All 19 crystals of three elements in the table were run through MACE 0.3.16 with MACE-MPA-0 to obtain their volume per atom, elastic constant C11 and longitudinal speed of sound.

| crystal | volume per atom (Å³) | C11 (GPa) | longitudinal speed of sound (km/s) |
|---|---|---|---|
| NiIrSi4 (R-3m) | 14.554 | 202.9 | 5.639 |
| LuPtBi (half-Heusler) | 24.410 | 160.7 | 3.350 |
| Nb3InN4 (Pm-3m) | 11.545 | 470.5 | 6.753 |
| Sc2Ni3S2 (R-3m) | 15.110 | 158.2 | 5.276 |
| AlCd2Cu5 (I4/mmm) | 14.348 | 178.7 | 4.346 |
| Nb6InSn (Pm-3) | 19.034 | 204.0 | 4.871 |
| NbWSi4 (I4_1/amd) | 13.893 | 491.4 | 7.776 |
| LaCu3S3 (R-3) | 19.107 | 109.5 | 4.519 |
| PtRuW6 (P4/mmm) | 15.639 | 304.5 | 4.182 |
| NbVC (P4/nmm) | 12.313 | 472.3 | 8.200 |
| Cr4CN3 (Pm-3m) | 8.204 | 448.2 | 7.266 |
| HfMoGe (I4mm) | 17.462 | 262.9 | 4.933 |
| MnCoNi6 (P4/mmm) | 11.224 | 285.4 | 6.171 |
| HfTa2C3 (P-3m1) | 11.527 | 640.8 | 6.886 |
| Ta2MoN3 (P3) | 11.125 | 373.7 | 5.212 |
| GaInP2 (R3m) | 23.881 | 117.7 | 5.194 |
| Cu2PS4 (I-42m) | 19.564 | 53.3 | 4.227 |
| GaNi3Bi (P-6m2) | 15.776 | 166.8 | 4.005 |
| NiHgF3 (cubic perovskite) | 13.495 | 159.9 | 4.481 |

HfTa2C3 has the highest elastic constant C11 of the set, 640.8 GPa, while the lowest elastic constant C11 is that of Cu2PS4, 53.3 GPa. Crystals with a larger volume per atom tend to have a lower elastic constant C11, though not in every case.

Not every pair follows the tendency. The volume per atom of HfMoGe is larger than that of NiHgF3 (17.462 Å³ versus 13.495 Å³), while its elastic constant C11 of 262.9 GPa is higher than the 159.9 GPa of NiHgF3. The 3 crystals that contain carbon have a mean elastic constant C11 of 520.4 GPa, against 231.3 GPa for the rest.